Take 9 crystals of four elements. Their Young's modulus, mean nearest-neighbour distance and formation energy were worked out with PET-MAD-S 1.6 in UPET, and that is what the table shows. The mean atomic mass is just the formula worked out, not something the calculations produce.

```
crystal       structure  Young's modulus (GPa)  mean nearest-neighbour distance (Å)  formation energy (eV/atom)  mean atomic mass (u)
Sc3AlGa2N6         P3m1                  171.1                               1.9756                     -1.3912                 32.11
TiNbAlC             R3m                  248.2                               2.3160                     -0.7079                 44.94
CsRbHfF6           P3m1                   34.3                               2.2273                     -3.7246                 56.76
Mg3Zn2Cd4Se9         Cm                   50.1                               2.5316                     -1.0193                 75.78
KYCdAs2          Cmc2_1                   62.4                               2.8714                     -0.9097                 78.05
TiZnTl2S4          C2/m                   44.5                               2.5859                     -0.9509                 81.28
Cu2AuPdSn4         Pmm2                   67.3                               2.6766                     -0.1203                113.17
TaRe3Te4S4          R3m                   74.7                               2.4946                     -0.5775                114.85
ZrHf3In6Au6       I-42m                   89.2                               2.9912                     -0.3184                156.09
```

Looking across the table, a higher formation energy tends to come with a higher mean atomic mass. Compare TiNbAlC with Mg3Zn2Cd4Se9. The formation energy is higher for TiNbAlC (-0.7079 eV/atom against -1.0193 eV/atom), but the mean atomic mass of TiNbAlC is lower (44.94 u against 75.78 u). Cu2AuPdSn4 comes out with the highest formation energy in the table, -0.1203 eV/atom, while CsRbHfF6 has the lowest, -3.7246 eV/atom.